### Silicon vacancies in crystals that contain germanium: maximum shift of a host atom, defect formation energy and outward shift of the neighbours

This entry collects the maximum shift of a host atom, defect formation energy and outward shift of the neighbours of 17 silicon vacancies in crystals that contain germanium. The values are results of PBEsol calculations performed with GPAW.

| crystal | crystal structure | defect | max. shift of a host atom (Å) | defect formation energy (eV) | mean outward shift of neighbours (Å) |
|---|---|---|---|---|---|
| Si6GeSn | Pm | Si vacancy (site 2 of 6), cell of 31 atoms | 0.9 | 1.892 | 0.25 |
| ZrSi2Ge3N8 | R-3m | Si vacancy, cell of 27 atoms | 0.3 | 9.953 | 0.22 |
| Nb2Mo2Si5Ge3 | Amm2 | Si vacancy (next to 1 Ge, 3 Mo, 2 Nb and 4 Si), cell of 35 atoms | 0.1 | 3.381 | 0.01 |
| Si7Ge | R3m | Si vacancy (site 3 of 7), cell of 31 atoms | 0.3 | 2.422 | −0.17 |
| Si15Ge | Amm2 | Si vacancy (site 4 of 8), cell of 31 atoms | 0.3 | 3.337 | −0.18 |
| SiGeSn | P3m1 | Si vacancy (next to 4 Sn), cell of 23 atoms | 0.5 | 1.383 | −0.23 |
| Si5Ge3 | Pmm2 | Si vacancy (site 5 of 5), cell of 31 atoms | 0.3 | 3.272 | −0.25 |
| Si14GePb | P-42m | Si vacancy (site 3 of 5), cell of 31 atoms | 0.6 | 2.656 | −0.33 |
| SiGe | I-4m2 | Si vacancy (next to 2 Ge and 2 Si), cell of 29 atoms | 0.5 | 2.987 | −0.33 |
| Si4Ge | R3m | Si vacancy (site 5 of 8), cell of 29 atoms | 0.6 | 3.447 | −0.34 |
| SiGe4 | C2/m | Si vacancy, cell of 29 atoms | 0.6 | 2.678 | −0.36 |
| Si4GeC | P3m1 | Si vacancy (site 4 of 4), cell of 23 atoms | 0.4 | 0.990 | −0.36 |
| Si8Ge3Sn | P3m1 | Si vacancy (site 5 of 8), cell of 35 atoms | 0.6 | 2.515 | −0.38 |
| Si5Ge3Sn2 | Cm | Si vacancy (site 1 of 5), cell of 29 atoms | 1.8 | 2.155 | −0.43 |
| SiGe2 | C2/m | Si vacancy (next to 2 Ge and 2 Si), cell of 35 atoms | 2.0 | 2.446 | −0.53 |
| Si5Ge7 | Cm | Si vacancy (site 4 of 5), cell of 35 atoms | 2.0 | 2.554 | −0.55 |
| Si5Ge2 | Cm | Si vacancy (site 1 of 10), cell of 27 atoms | 1.9 | 2.965 | −0.55 |

Taken as a whole, the table shows a smaller maximum shift of a host atom for crystals whose outward shift of the neighbours is larger. Compare the Si vacancy in Si6GeSn and the Si vacancy in Si4GeC: the outward shift of the neighbours is larger for the Si vacancy in Si6GeSn (0.25 Å against −0.36 Å), whereas the maximum shift of a host atom of the Si vacancy in Si6GeSn is larger (0.9 Å against 0.4 Å). This does not follow the tendency.

The energies given here are for neutral defects and assume exchange of atoms with the pure elements.